**Calculated mean nearest-neighbour distance and surface energy of films with (111) faces**

The following table gives the mean nearest-neighbour distance and surface energy of 9 films with (111) faces. Every value in it was calculated with PET-OMat-S in UPET.

\begin{tabular}{lrrrr}
\hline
crystal & crystal structure & film & mean nearest-neighbour distance (Å) & surface energy (J/m²) \\
\hline
Ni(111) & fcc & 4.0 Å & 2.424 & 2.0 \\
Ta(111) & bcc & 10.4 Å & 2.739 & 2.6 \\
Rb2TiCl6(111) & Fm-3m & 11.8 Å & 2.615 & 0.0 \\
LiZn(111) & Fd-3m & 10.5 Å & 2.597 & 1.2 \\
VPt3(111) & Cu3Au type & 9.1 Å & 2.659 & 1.6 \\
PdPt3(111) & Cu3Au type & 9.1 Å & 2.769 & 1.5 \\
PbF2(111) & fluorite & 17.0 Å & 2.530 & 0.2 \\
Al2Pt(111) & antifluorite & 17.0 Å & 2.551 & 1.1 \\
Ni3Pt(111) & Cu3Au type & 10.6 Å & 2.545 & 1.8 \\
\hline
\end{tabular}

At one end of the range in surface energy stands Ta(111) with 2.6 J/m², at the other Rb2TiCl6(111) with 0.0 J/m². I can make out no clear relation between mean nearest-neighbour distance and surface energy in this table.